Listed below are the mean nearest-neighbour distance, density and band gap of 10 crystals of space group R3m that contain oxygen, as calculated with PBE+D3(BJ) in VASP.

| crystal | mean nearest-neighbour distance (Å) | density (g/cm³) | band gap (eV) |
|---|---|---|---|
| Ca3AsPO8 | 1.78 | 3.7 | 4.370 |
| ScAlO3 | 1.98 | 3.6 | 2.763 |
| TaNbMo2O11 | 1.81 | 4.5 | 2.406 |
| LaAlO3 | 2.10 | 5.3 | 1.361 |
| NiSO | 2.05 | 4.5 | 0.000 |
| AlAgSeO | 2.32 | 5.7 | 0.000 |
| ZnGeO3 | 1.93 | 5.2 | 0.000 |
| Sc2HgTe2O2 | 2.37 | 6.3 | 0.000 |
| AlCuSeO | 2.19 | 5.2 | 0.000 |
| AgAuI2O8 | 1.88 | 3.0 | 0.000 |

Sc2HgTe2O2 has the largest mean nearest-neighbour distance of all entries (2.37 Å), while Ca3AsPO8 has the smallest (1.78 Å). Crystals with a higher density mostly have a larger mean nearest-neighbour distance as well.

TaNbMo2O11 and ScAlO3 go against this tendency. With a density of 4.5 g/cm³, TaNbMo2O11 is above ScAlO3 (3.6 g/cm³), while the mean nearest-neighbour distance of TaNbMo2O11, 1.81 Å, is smaller than that of ScAlO3, 1.98 Å. A further case that runs against the tendency: Ca3AsPO8 has a higher density than AgAuI2O8 (3.7 g/cm³ and 3.0 g/cm³), and still its mean nearest-neighbour distance is smaller, at 1.78 Å compared with 1.88 Å for AgAuI2O8. Measured band gaps are usually larger than those calculated with PBE+D3(BJ).